In this section we look at 15 carbon vacancies in crystals that contain carbon, whose defect formation energy and maximum shift of a host atom were calculated with PBEsol in Quantum ESPRESSO 7.5 and are given in the table below.

| crystal | crystal structure | defect | defect formation energy (eV) | max. shift of a host atom (Å) |
|---|---|---|---|---|
| Hf2InC | P6_3/mmc | C vacancy, cell of 31 atoms | 3.5 | 0.07 |
| Ti2InC | P6_3/mmc | C vacancy, cell of 31 atoms | 3.4 | 0.08 |
| SiC | P6_3mc | C vacancy (site 2 of 2), cell of 31 atoms | 3.3 | 0.10 |
| Si5SnC6 | P31m | C vacancy (site 3 of 3), cell of 35 atoms | 3.3 | 0.45 |
| Ti2C | Fd-3m | C vacancy, cell of 23 atoms | 3.1 | 0.05 |
| ScNbInC | P-6m2 | C vacancy, cell of 31 atoms | 2.9 | 0.06 |
| ZrNbCN | R3m | C vacancy, cell of 27 atoms | 1.4 | 0.13 |
| Nb2PC | P6_3/mmc | C vacancy, cell of 31 atoms | 1.3 | 0.05 |
| ZrHfC2 | R-3m | C vacancy (next to 6 Zr), cell of 31 atoms | 1.3 | 0.07 |
| Hf2TaC3 | P-3m1 | C vacancy (next to 3 Hf and 3 Ta), cell of 23 atoms | 1.3 | 0.08 |
| ZrSiC2 | P3m1 | C vacancy (site 4 of 8), cell of 47 atoms | 1.3 | 0.14 |
| Ta4C3 | R3m | C vacancy (site 3 of 3), cell of 27 atoms | 0.8 | 0.10 |
| TaC | I4/mmm | C vacancy, −1.6% biaxial strain in the (001) plane, cell of 31 atoms | 0.5 | 0.04 |
| VC | rock salt | C vacancy, cell of 31 atoms | -0.5 | 0.14 |
| NbC | rock salt | C vacancy, cell of 53 atoms | -1.2 | 0.08 |

Within this set of crystals, the defect formation energy and the maximum shift of a host atom vary without any clear connection between them. Splitting the table into the 3 crystals that contain silicon and those that do not, we find mean values of the maximum shift of a host atom of 0.23 Å and 0.08 Å respectively. The energies listed are those of neutral defects, where atoms are exchanged with the pure elements.